Maximum atomic spin moment and maximum gap near the Fermi level calculated for point defects in crystals that contain lithium

I calculated the maximum atomic spin moment and maximum gap near the Fermi level of 8 point defects in crystals that contain lithium with r2SCAN, using GPAW 26.7.0, and collected the results in the following table. All crystals had first been relaxed with PBEsol, and these structures were then used for the calculations.

```
crystal	crystal structure	defect	max. spin moment of an atom (μB)	max. gap near the Fermi level (eV)
SrLiTiH6	F-43m	Pt-doped, cell of 36 atoms	0.883	1.629
LiCl	rock salt	Pt-doped, cell of 32 atoms	0.707	1.710
Li5AgCl6	P-3m1	Se-doped, cell of 48 atoms	0.311	3.273
LiTaO3	R3c	16.7% N	0.291	1.507
LiF	rock salt	Cd-doped, cell of 32 atoms	0.258	5.668
LiC	Immm	H interstitial, −1.2% biaxial strain in the (001) plane, cell of 33 atoms	0.153	2.290
LiBO2	I-42d	25% Zn	0.111	5.752
SrLiIn3P4	P-43m	16.7% Cd	0.081	0.675
```

Across the table, the maximum gap near the Fermi level did not follow the maximum atomic spin moment in any clear way. LiBO2 with 25% Zn had the largest maximum gap near the Fermi level of all the crystals, 5.752 eV, whereas the maximum gap near the Fermi level of SrLiIn3P4 with 16.7% Cd was the smallest, 0.675 eV.